Using SIESTA with AM05, we computed the minimum direct gaps of 10 crystals that contain oxygen. The table gives the values. Structure relaxation had been done in advance, with PBEsol. We did not compute the mean atomic mass. It was obtained from the chemical formula.

```
crystal                   mean atomic mass (u)  minimum direct gap (eV)
ScTaO4 (P2/c)                            48.32                    4.034
ZrHfO4 (R-3m)                            55.62                    3.617
ZrHfO4 (Cmmm)                            55.62                    3.540
Lu2ZnO4 (I4/mmm)                         68.47                    3.020
La2ZnO4 (I4/mmm)                         58.17                    2.706
KTaO3 (cubic perovskite)                 53.61                    2.695
Y2GaInO6 (P-6m2)                         45.83                    2.631
InFeO3 (R32)                             43.73                    0.840
WMoO6 (P4cc)                             46.97                    0.655
Mg3Zn2HgO6 (P3m1)                        41.69                    0.193
```

Crystals with a larger minimum direct gap mostly had a higher mean atomic mass as well, though not in every case. ScTaO4 and La2ZnO4 went against the tendency. The minimum direct gap was larger for ScTaO4 (4.034 eV) than for La2ZnO4 (2.706 eV), while the mean atomic mass of ScTaO4 (48.32 u) was lower than that of La2ZnO4 (58.17 u).

ZrHfO4 (R-3m) and Lu2ZnO4 also went against the trend: ZrHfO4 (R-3m) had the larger minimum direct gap (3.617 eV against 3.020 eV), yet its mean atomic mass was lower than that of Lu2ZnO4 (55.62 u against 68.47 u). Of the crystals in the table, ScTaO4 had the largest minimum direct gap (4.034 eV) and Mg3Zn2HgO6 the smallest minimum direct gap (0.193 eV).